## Point defects in crystals that contain oxygen compared by maximum shift of a host atom, defect formation energy and gap between filled and empty levels

For 11 point defects in crystals that contain oxygen, we calculated maximum shift of a host atom, defect formation energy and gap between filled and empty levels with r2SCAN, using the unnamed plane-wave code. The results are given in the following table.

| crystal | crystal structure | defect | max. shift of a host atom (Å) | defect formation energy (eV) | gap between filled and empty levels (eV) |
|---|---|---|---|---|---|
| YGaO3 | R32 | O vacancy (next to 2 Ga and 2 Y), cell of 39 atoms | 0.68 | 5.95 | 2.220 |
| Na2MoO4 | spinel | O vacancy, cell of 27 atoms | 0.33 | 5.30 | 1.823 |
| Hf2SiSnO8 | I-4m2 | Hf vacancy (8-fold site), cell of 23 atoms | 0.41 | 18.80 | 1.671 |
| Ba2TiPbO6 | P4mm | Ti interstitial, cell of 31 atoms | 2.89 | -1.73 | 1.628 |
| MoPbO4 | I4_1/a | Mo interstitial, cell of 25 atoms | 0.43 | 2.31 | 1.037 |
| Hf3Ti3N4O6 | Amm2 | O vacancy (next to 4 Ti), cell of 47 atoms | 0.12 | 5.33 | 0.458 |
| LaBi2IO4 | P4/mmm | Xe interstitial, cell of 33 atoms | 2.25 | 6.46 | 0.267 |
| PbTiO3 | P4mm | Ti interstitial, cell of 31 atoms | 0.87 | 1.27 | 0.250 |
| MgZnCd2S2O2 | Amm2 | Zn interstitial, cell of 33 atoms | 1.56 | 2.25 | 0.235 |
| WO3 | P4/nmm | Cu interstitial, cell of 33 atoms | 0.07 | 1.33 | 0.000 |
| Ta2O5 | Cm | Ta interstitial, cell of 43 atoms | 1.05 | 2.41 | 0.000 |

Among these crystals, the Ti interstitial in Ba2TiPbO6 has the largest maximum shift of a host atom (2.89 Å), while the Cu interstitial in WO3 has the smallest (0.07 Å). The maximum shift of a host atom does not follow the defect formation energy in any evident way for this set of crystals.